The table lists the band gaps of 8 crystals of space group Imma, calculated with r2SCAN+D3(BJ) in VASP. All structures had been relaxed with r2SCAN prior to these calculations. The column of mean atomic mass is derived from the formula alone.

| crystal | mean atomic mass (u) | band gap (eV) |
|---|---|---|
| Cd2SnO4 | 58.2 | 0.83 |
| SrSnO3 | 50.9 | 2.52 |
| ZnSnO2 | 54.0 | 1.72 |
| Mg2SnO4 | 33.0 | 3.47 |
| KHg2 | 146.8 | 0.00 |
| LaGa2 | 92.8 | 0.00 |
| MgAlInO4 | 32.9 | 3.38 |
| SnSeS | 76.6 | 0.73 |

A larger band gap mostly goes with a lower mean atomic mass. Mg2SnO4 departs from this trend: its band gap of 3.47 eV exceeds the 3.38 eV of MgAlInO4, yet its mean atomic mass of 33.0 u is higher than the 32.9 u of MgAlInO4. The mean band gap is 2.38 eV among the 5 crystals that contain oxygen and 0.24 eV among the others.